Computed density of states near the Fermi level and mean nearest-neighbour distance for crystals of space group I4/mmm that contain oxygen

The following table gives the density of states near the Fermi level and mean nearest-neighbour distance of 13 crystals of space group I4/mmm that contain oxygen, as calculated with PBEsol in VASP.

\begin{tabular}{lrr}
\hline
crystal & DOS within 0.2 eV of the Fermi level (states/eV per atom) & mean nearest-neighbour distance (Å) \\
\hline
Sc2CuO4 & 0.09 & 1.9979 \\
Y2GeO4 & 0.28 & 2.0274 \\
HfTa2O6 & 0.96 & 2.1479 \\
HfNb2O6 & 0.94 & 2.1485 \\
Pr2CuO4 & 1.93 & 2.1578 \\
Na2PbO2 & 0.35 & 2.2476 \\
Cs2AuO4 & 1.34 & 2.2649 \\
Sr2Fe2S2OF2 & 0.52 & 2.3048 \\
Ba2Fe2S2OF2 & 0.45 & 2.4023 \\
La2AsO2 & 0.23 & 2.5639 \\
Gd2YO2 & 1.05 & 2.5651 \\
La2SbO2 & 0.17 & 2.5989 \\
La2BiO2 & 0.16 & 2.6129 \\
\hline
\end{tabular}

Ordering the crystals by mean nearest-neighbour distance did not bring their density of states near the Fermi level into any evident pattern. For the rest of the table the mean density of states near the Fermi level was 0.79 states/eV per atom, whereas for the 3 crystals that contain lanthanum it was 0.19 states/eV per atom.